Data for crystals of space group I-4 that contain tellurium: lattice parameter a, density and formation energy

This table contains calculated lattice parameter a, density and formation energy for 8 crystals of space group I-4 that contain tellurium. Method: LDA. Code: CP2K. The column of mean atomic mass is obtained directly from the composition.

```
crystal       a (Å)  density (g/cm³)  mean atomic mass (u)  formation energy (eV/atom)
AlGaCuAgTe4  6.0411              5.8                    97                     -0.2601
Ga2HgTe4     6.0525              6.6                   121                     -0.2846
ZrSnTe4      6.0533              5.7                   120                     -0.2373
Ga2CdTe4     6.0566              5.9                   109                     -0.3428
Al2HgTe4     6.0764              5.9                   109                     -0.3929
Al2CdTe4     6.0824              5.2                    97                     -0.4550
In2HgTe4     6.1939              6.6                   134                     -0.2857
YInAg2Te4    6.4140              5.7                   116                     -0.4381
```

The table shows a broad inverse relation between lattice parameter a and formation energy: a larger lattice parameter a usually accompanies a lower formation energy. Counter to this, In2HgTe4 combines a larger lattice parameter a than Al2HgTe4 (6.1939 Å against 6.0764 Å) with a higher formation energy (-0.2857 eV/atom against -0.3929 eV/atom).